## Table of formation energy and volume per atom for crystals of space group C2/m

8 crystals of space group C2/m with their formation energy and volume per atom, calculated with PBE in VASP 6.6.1. The mean atomic mass is not calculated but taken from the formula.

```
crystal     mean atomic mass (u)  formation energy (eV/atom)  volume per atom (Å³)
W6C5                      105.74                        0.09                 11.07
MgAg                       66.09                       -0.21                 18.80
Sm3In9Co2                 114.45                       -0.24                 23.32
Y3FePd4Sn5                103.21                       -0.68                 21.13
Dy2FeSi2                   87.40                       -0.70                 18.86
Ho2FeSi2                   88.38                       -0.71                 18.61
Ba3Cd2Sb4                 124.87                       -0.77                 36.04
TiNbVN3                    38.96                       -1.25                  9.75
```

- Where mean atomic mass is higher, volume per atom is mostly larger as well.
- W6C5 and Dy2FeSi2 go against this. W6C5 has the higher mean atomic mass (105.74 u against 87.40 u) but a smaller volume per atom (11.07 Å³ against 18.86 Å³).
- The largest volume per atom belongs to Ba3Cd2Sb4 at 36.04 Å³, the smallest volume per atom to TiNbVN3 at 9.75 Å³.